Here we look at 11 single layers. For each one, optB88-vdW calculations in SIESTA gave the ionisation energy, electron affinity and band gap shown in the table. The structures used here come from an earlier relaxation with rev-vdW-DF2, a different method.

```
crystal    ionisation energy (eV)  electron affinity (eV)  band gap (eV)
Ge4Se3S                       4.8                    3.43          1.340
Ge2SeS                        4.8                    3.40          1.422
BAs                           5.1                    4.14          0.943
ScHO2                         5.5                    0.96          4.490
Sb2Se3                        5.5                    4.55          0.921
LiAgReI6                      5.7                    5.39          0.353
Pb3SO6                        6.1                    3.33          2.739
BN                            6.1                    1.39          4.689
Sc2Ge2S5                      6.2                    5.10          1.131
CrCl3                         6.8                    5.00          1.839
SnPbCl2O2                     7.1                    5.07          2.071
```

In most cases a crystal with a larger band gap than another has a smaller electron affinity. One pair that goes against it is SnPbCl2O2 (band gap 2.071 eV, electron affinity 5.07 eV) and Ge4Se3S (band gap 1.340 eV, electron affinity 3.43 eV). SnPbCl2O2 has the larger band gap, yet its electron affinity is larger. The band gap ranges from 0.353 eV for LiAgReI6 up to 4.689 eV for BN. Averaged over the 3 crystals that contain oxygen, the band gap is 3.100 eV. The remaining crystals average 1.580 eV.